The table collects r2SCAN+rVV10 results from VASP for the band gaps of 9 crystals that contain bismuth. We use crystal structures that were previously relaxed with PBE+D3(BJ). We take the mean atomic mass from the formula, so it does not depend on the calculations.

| crystal | structure | mean atomic mass (u) | band gap (eV) |
|---|---|---|---|
| Nb2BiSbCl16 | C2 | 54.19 | 1.71 |
| ScBi2SbS6 | R3m | 77.70 | 0.95 |
| TaBiC2 | P3m1 | 103.49 | 0.00 |
| ScBi2SbSe6 | R3m | 105.85 | 0.62 |
| BiSb3Te4Se2 | R3m | 124.26 | 0.23 |
| Bi2SbAsTe5Se | Pm | 133.16 | 0.15 |
| ScBi2SbTe6 | R3m | 135.03 | 0.62 |
| AuBiSbCl | P3m1 | 140.79 | 0.00 |
| InBi2SbTe6 | R3m | 142.01 | 0.00 |

In most cases, the crystal with the larger band gap has the lower mean atomic mass. Compared with TaBiC2, ScBi2SbTe6 has a larger band gap (0.62 eV against 0.00 eV) but a higher mean atomic mass (135.03 u against 103.49 u), contrary to the trend.